# Crystals with the rock-salt structure: lattice parameter a and density

We look at 8 crystals with the rock-salt structure. Their lattice parameter a and density were calculated with PBE+D3(BJ). The code was VASP. Unlike the other columns, the mean atomic mass is not computed. The formula gives it.

```
crystal  mean atomic mass (u)  a (Å)  density (g/cm³)
TiC                      29.9   4.29             5.03
BaTe                    132.5   6.99             5.14
TiN                      30.9   4.21             5.52
SnTe                    123.2   6.31             6.52
ZrC                      51.6   4.67             6.72
SnAs                     96.8   5.73             6.84
TmS                     100.5   5.49             8.05
HfC                      95.3   4.62            12.87
```

As a rule, a larger lattice parameter a comes with a higher mean atomic mass. The rule is not strict. TiC and TiN are one exception. The lattice parameter a of TiC is larger (4.29 Å against 4.21 Å). But its mean atomic mass is lower (29.9 u against 30.9 u). The lattice parameter a of ZrC is 4.67 Å. For HfC, it is 4.62 Å, nearly the same. But the mean atomic mass values are 51.6 u and 95.3 u. The largest lattice parameter a in the table belongs to BaTe. The smallest belongs to TiN. Group the crystals. 3 of them contain carbon, with a mean lattice parameter a of 4.53 Å. The others give a mean of 5.75 Å.